Calculated band gap and effective hole mass of crystals of two elements

This table contains 6 crystals of two elements. Their band gap and effective hole mass were computed in GPAW 26.7.0 with local orbitals with PBEsol. All calculations were performed on structures previously relaxed with r2SCAN. The values of mean atomic mass were obtained from the formula, not from the calculations. Measured band gaps are usually larger than those calculated with PBEsol.

```
crystal,band gap (eV),hole mass (mₑ),mean atomic mass (u)
BP (zinc blende),1.258,0.275,21
BAs (zinc blende),1.169,0.228,43
ZnS (P6_3mc),2.034,0.383,49
SiGe (C2/c),0.513,0.148,50
BSb (zinc blende),0.750,0.205,66
CdS (P6_3mc),0.981,0.281,72
```

A tendency is seen for the effective hole mass to rise with the band gap: a larger band gap mostly goes with a larger effective hole mass. One exception is given by BP, whose band gap (1.258 eV) is larger than that of CdS (0.981 eV) while its effective hole mass (0.275 mₑ) is smaller than that of CdS (0.281 mₑ). A steady fall of the effective hole mass is found down the group in the series BP 0.275 mₑ, BAs 0.228 mₑ, BSb 0.205 mₑ.